### Crystals of three elements and their computed minimum direct gaps

For 8 crystals of three elements, the following table gives the minimum direct gaps. These values come from calculations with MS0, carried out in VASP. Before these calculations, the crystal structures had been relaxed with a different method, namely r2SCAN. Unlike the other columns, the mean atomic mass is not computed from the calculations. It is fixed by the formula alone.

| crystal | minimum direct gap (eV) | mean atomic mass (u) |
|---|---|---|
| LiAlO2 (P4_12_12) | 5.514 | 16.48 |
| PtSnS4 (Imma) | 1.533 | 73.67 |
| MgZnTe2 (Pmc2_1) | 2.046 | 86.22 |
| Ru2SiGe (P2_1) | 0.386 | 75.71 |
| PtSnSe4 (Imma) | 0.734 | 104.95 |
| NaAlO2 (P4_12_12) | 4.391 | 20.49 |
| MgZnO2 (Pmc2_1) | 2.508 | 30.42 |
| MgZnSe2 (Pmc2_1) | 2.534 | 61.91 |

The two ends of the table in minimum direct gap are LiAlO2, with 5.514 eV, and Ru2SiGe, with 0.386 eV, the former having the largest minimum direct gap and the latter the smallest minimum direct gap. As a tendency, the crystals whose mean atomic mass is higher show a smaller minimum direct gap, even if a few do not fit. A counterexample is provided by MgZnTe2, whose mean atomic mass of 86.22 u is higher than the 73.67 u of PtSnS4, while its minimum direct gap (2.046 eV) is nevertheless larger than the 1.533 eV of PtSnS4. If we separate out the 3 crystals that contain oxygen, their mean minimum direct gap is 4.138 eV, while the others average 1.447 eV.